# Calculated minimum direct gap and effective electron mass of crystals that contain bromine

For this exercise, 6 crystals that contain bromine were calculated with revPBE in FLEUR, and the table gives their minimum direct gap and effective electron mass. Before these calculations, the structures were relaxed with a different method, PBE. Unlike the other columns, the mean atomic mass comes straight from the formula and not from the calculations.

| crystal | structure | minimum direct gap (eV) | mean atomic mass (u) | electron mass (mₑ) |
|---|---|---|---|---|
| TlBr | zinc blende | 3.22 | 142.14 | 0.72 |
| In3I2Br | P-6m2 | 1.17 | 113.03 | 0.22 |
| LiNiBrO6 | P312 | 1.22 | 26.84 | 1.74 |
| Ag4Br3Cl | Pm-3m | 2.71 | 88.33 | 0.22 |
| CsPbBr3 | cubic perovskite | 1.87 | 115.96 | 0.23 |
| Li4Br3Cl | Pm-3m | 5.37 | 37.87 | 0.38 |

The largest minimum direct gap in the table is that of Li4Br3Cl, at 5.37 eV. At the other end stands In3I2Br, with 1.17 eV. If we sort the crystals by minimum direct gap, the effective electron mass goes up and down without a clear pattern.